The following table covers 14 films that contain carbon. Their minimum direct gap, electron affinity and surface energy are not measured values but results of r2SCAN calculations that I carried out with GPAW.

| crystal | crystal structure | film | minimum direct gap (eV) | electron affinity (eV) | surface energy (J/m²) |
|---|---|---|---|---|---|
| HfSiC2(11-20) | R3m | 5.0 Å | 0.224 | 3.5 | 1.92 |
| ZrSiC2(10-10) | P6_3mc | 14.2 Å | 0.397 | 2.8 | 1.07 |
| Ba2Li2CS(11-20) | P-6m2 | 6.2 Å | 0.426 | 2.1 | 0.54 |
| Si3C(11-20) | P3m1 | 8.4 Å | 0.603 | 4.5 | 0.69 |
| Rb2PtC2(11-20) | P-3m1 | 8.2 Å | 0.652 | 1.7 | 0.40 |
| TiSiC2(11-20) | P3m1 | 4.9 Å | 0.704 | 3.7 | 2.20 |
| Al4CO4(010) | Cmc2_1 | 8.6 Å | 0.896 | 4.8 | 2.71 |
| CdSiTeC(11-20) | R3m | 5.8 Å | 0.991 | 4.4 | 0.51 |
| TiSi3C4(11-20) | P3m1 | 7.8 Å | 1.003 | 3.8 | 2.38 |
| Si2GeSnC2(11-20) | P3m1 | 3.5 Å | 1.161 | 4.1 | 0.88 |
| Na2PdC2(11-20) | P-3m1 | 4.5 Å | 1.511 | 1.8 | 0.46 |
| MgAl2C2(10-11) | P-3m1 | 7.9 Å | 1.948 | 1.9 | 1.59 |
| KCSN(010) | Pbcm | 13.1 Å | 4.675 | 1.6 | 0.21 |
| CsCN(010) | Amm2 | 14.4 Å | 5.199 | 1.2 | 0.16 |

At 4.8 eV, the electron affinity of Al4CO4(010) is the largest in the set. The smallest electron affinity belongs to CsCN(010), with 1.2 eV. Where one crystal has a larger electron affinity than another, its surface energy is in most cases higher too. The tendency does not hold for CdSiTeC(11-20) and MgAl2C2(10-11). The electron affinity is 4.4 eV for CdSiTeC(11-20) and 1.9 eV for MgAl2C2(10-11), so it is larger for CdSiTeC(11-20), whereas the surface energy of CdSiTeC(11-20) (0.51 J/m²) is lower than that of MgAl2C2(10-11) (1.59 J/m²). Of the crystals in the table, 7 contain silicon. Their mean electron affinity is 3.8 eV, compared with 2.2 eV for the remaining ones.